For this exercise we take 12 crystals of space group P4/mbm and tabulate their formation energy and volume per atom, values that were calculated with PBE using VASP.

```
crystal      formation energy (eV/atom)  volume per atom (Å³)
Pr2CrIr5C2                        0.131                  15.3
SmMg2Cr9                          0.432                  14.8
Ta2NbCo2                         −0.095                  15.2
RbSrCl3                          −2.299                  35.1
Co3Re4B4                         −0.240                  10.2
Nd2MgNi2                         −0.305                  21.8
Tm2VCo5B2                        −0.354                  12.0
Mg2CoIr5B2                       −0.367                  13.0
Tb2FeIr5B2                       −0.587                  14.6
Sm2Mn2In                         −0.014                  23.0
DyFe4Ni5Au2                      −0.130                  13.7
HoIn2Ni9                         −0.220                  13.6
```

The formation energy ranges from −2.299 eV/atom for RbSrCl3 up to 0.432 eV/atom for SmMg2Cr9. If we compare the formation energy with the volume per atom, no clear pattern emerges from these crystals.